### Calculated gap between filled and empty levels and maximum atomic spin moment of nitrogen-doped crystals that contain oxygen

In this exercise we examine 14 nitrogen-doped crystals that contain oxygen. The table reports their gap between filled and empty levels and maximum atomic spin moment, each calculated with PBEsol as implemented in VASP.

```json
[
  {"crystal": "ZnHgO2", "crystal structure": "P3m1", "defect": "N-doped, cell of 36 atoms", "gap between filled and empty levels (eV)": 0.000, "max. spin moment of an atom (μB)": 0.14},
  {"crystal": "MgZnO2", "crystal structure": "R-3m", "defect": "N-doped, cell of 28 atoms", "gap between filled and empty levels (eV)": 0.000, "max. spin moment of an atom (μB)": 0.32},
  {"crystal": "SiBi12O20", "crystal structure": "I23", "defect": "N-doped, cell of 33 atoms", "gap between filled and empty levels (eV)": 0.000, "max. spin moment of an atom (μB)": 0.36},
  {"crystal": "MgZnGeO4", "crystal structure": "Imma", "defect": "N-doped, cell of 28 atoms", "gap between filled and empty levels (eV)": 0.000, "max. spin moment of an atom (μB)": 0.37},
  {"crystal": "Sr2TiGeO6", "crystal structure": "Fm-3m", "defect": "N-doped, cell of 40 atoms", "gap between filled and empty levels (eV)": 0.000, "max. spin moment of an atom (μB)": 0.38},
  {"crystal": "La2O3", "crystal structure": "P-3m1", "defect": "N-doped, cell of 30 atoms", "gap between filled and empty levels (eV)": 0.000, "max. spin moment of an atom (μB)": 0.44},
  {"crystal": "K2TaSbO6", "crystal structure": "Fm-3m", "defect": "N-doped, cell of 40 atoms", "gap between filled and empty levels (eV)": 0.000, "max. spin moment of an atom (μB)": 0.44},
  {"crystal": "LaTa3O9", "crystal structure": "C2/m", "defect": "N-doped, cell of 26 atoms", "gap between filled and empty levels (eV)": 0.086, "max. spin moment of an atom (μB)": 0.45},
  {"crystal": "MgZnCdO3", "crystal structure": "P3m1", "defect": "N-doped, cell of 36 atoms", "gap between filled and empty levels (eV)": 0.000, "max. spin moment of an atom (μB)": 0.45},
  {"crystal": "KNaTa2O6", "crystal structure": "P4/mmm", "defect": "N-doped, cell of 40 atoms", "gap between filled and empty levels (eV)": 0.312, "max. spin moment of an atom (μB)": 0.46},
  {"crystal": "TaAlO4", "crystal structure": "C2/m", "defect": "N-doped, cell of 36 atoms", "gap between filled and empty levels (eV)": 0.840, "max. spin moment of an atom (μB)": 0.47},
  {"crystal": "Nb2O5", "crystal structure": "C2/c", "defect": "N-doped, cell of 28 atoms", "gap between filled and empty levels (eV)": 0.883, "max. spin moment of an atom (μB)": 0.48},
  {"crystal": "Si3GeO8", "crystal structure": "Cmmm", "defect": "N-doped, cell of 48 atoms", "gap between filled and empty levels (eV)": 0.551, "max. spin moment of an atom (μB)": 0.52},
  {"crystal": "SbAsO4", "crystal structure": "–", "defect": "N-doped, sheet, cell of 24 atoms", "gap between filled and empty levels (eV)": 0.808, "max. spin moment of an atom (μB)": 0.55}
]
```

On the whole, crystals with a larger gap between filled and empty levels also have a larger maximum atomic spin moment. The tendency does not hold in every case. Compare N-doped TaAlO4 and N-doped Si3GeO8: the former has the larger gap between filled and empty levels (0.840 eV against 0.551 eV), but its maximum atomic spin moment is smaller (0.47 μB against 0.52 μB). The mean maximum atomic spin moment is 0.32 μB among the 4 crystals that contain zinc and 0.46 μB among the rest.